**Crystals that contain gold: calculated Poisson's ratio and elastic constant C12**

Calculated Poisson's ratio and elastic constant C12 of 11 crystals that contain gold are collected in the table. All values were obtained with PET-MAD-S 1.6 in UPET 0.3.1.

| crystal | Poisson's ratio | C12 (GPa) |
|---|---|---|
| Li2AuSn (F-43m) | 0.292 | 54.2 |
| La2Au2GeSn (P3m1) | 0.301 | 59.5 |
| Al2Au (antifluorite) | 0.331 | 85.0 |
| Cu3AuSn4 (P-3m1) | 0.347 | 77.2 |
| Cu2AgAu (I4/mmm) | 0.364 | 96.8 |
| Cu3AuPd2Sn6 (R3) | 0.372 | 89.9 |
| In2Au (antifluorite) | 0.389 | 55.1 |
| Ga2Au (antifluorite) | 0.400 | 80.7 |
| V4Au5 (I4/mmm) | 0.424 | 153.8 |
| InCuAu2 (Heusler) | 0.471 | 116.7 |
| Au2O (Pn-3m) | 0.498 | 106.5 |

A higher elastic constant C12 is, in most cases, accompanied by a higher Poisson's ratio. Al2Au departs from this trend. Its elastic constant C12 is higher than that of In2Au (85.0 GPa against 55.1 GPa), yet its Poisson's ratio is lower (0.331 against 0.389).